### Computed maximum zone-centre phonon frequency without LO shift, formation energy and density for crystals of three elements

Listed below are 8 crystals of three elements together with their maximum zone-centre phonon frequency without LO shift, formation energy and density. These values were obtained from calculations with PET-OMat-S performed in UPET. Unlike the other columns, the mean atomic mass was derived from the formula of each crystal rather than calculated.

| crystal | structure | mean atomic mass (u) | max. phonon at Γ, no LO shift (cm⁻¹) | formation energy (eV/atom) | density (g/cm³) |
|---|---|---|---|---|---|
| ZrV4N5 | R-3m | 36.5 | 589 | -1.133 | 6.430 |
| Nb5Mn5Si6 | P31m | 56.7 | 414 | -0.422 | 6.501 |
| Al5Cu4Rh3 | Cmm2 | 58.2 | 378 | -0.230 | 6.917 |
| Li2AgPb | F-43m | 82.2 | 293 | -0.292 | 7.099 |
| LaRu3Sn2 | P6/mmm | 113.3 | 255 | -0.156 | 9.257 |
| CuAuSn2 | Pmma | 124.5 | 191 | -0.099 | 9.484 |
| MnPd2Sb | Heusler | 97.4 | 150 | -0.332 | 9.566 |
| La2ZnAu | P4/mmm | 135.0 | 108 | -0.563 | 8.364 |

In most cases, a higher density was accompanied by a lower maximum zone-centre phonon frequency without LO shift. This did not hold for CuAuSn2 and La2ZnAu. The density of CuAuSn2, 9.484 g/cm³, exceeded that of La2ZnAu, 8.364 g/cm³, but the maximum zone-centre phonon frequency without LO shift of CuAuSn2 was higher, at 191 cm⁻¹ against 108 cm⁻¹.